# Record of maximum shift of a host atom and outward shift of the neighbours for selenium vacancies

This entry records the maximum shift of a host atom and outward shift of the neighbours of 8 selenium vacancies. The values came from Stillinger-Weber calculations run in LAMMPS.

| crystal | crystal structure | defect | max. shift of a host atom (Å) | mean outward shift of neighbours (Å) |
|---|---|---|---|---|
| Zn4CdSe5 | R3m | Se vacancy (site 3 of 5), cell of 29 atoms | 0.03 | 0.0 |
| Cd2SeS | P3m1 | Se vacancy (site 1 of 2), cell of 31 atoms | 0.04 | 0.0 |
| Cd3SeS2 | P3m1 | Se vacancy, cell of 23 atoms | 0.05 | 0.0 |
| Zn4SeS3 | P-43m | Se vacancy, cell of 31 atoms | 0.07 | -0.1 |
| Zn3SeS2 | P3m1 | Se vacancy (site 2 of 2), cell of 35 atoms | 0.09 | -0.1 |
| Zn2Cd3TeSe4 | Imm2 | Se vacancy (next to 3 Cd and 1 Zn), cell of 29 atoms | 0.10 | 0.0 |
| ZnCd2SeS2 | I-4m2 | Se vacancy, cell of 29 atoms | 0.10 | -0.1 |
| Zn2HgSeS2 | P3m1 | Se vacancy (next to 1 Hg and 3 Zn), cell of 35 atoms | 1.43 | -0.4 |

The maximum shift of a host atom was largest for the Se vacancy in Zn2HgSeS2 (1.43 Å) and smallest for the Se vacancy in Zn4CdSe5 (0.03 Å). In most cases, a crystal with a larger outward shift of the neighbours showed a smaller maximum shift of a host atom. One case ran the other way: the Se vacancy in Zn2Cd3TeSe4, with the larger outward shift of the neighbours (0.0 Å against -0.1 Å for the Se vacancy in Zn4SeS3), had a maximum shift of a host atom of 0.10 Å, larger than the 0.07 Å of the Se vacancy in Zn4SeS3.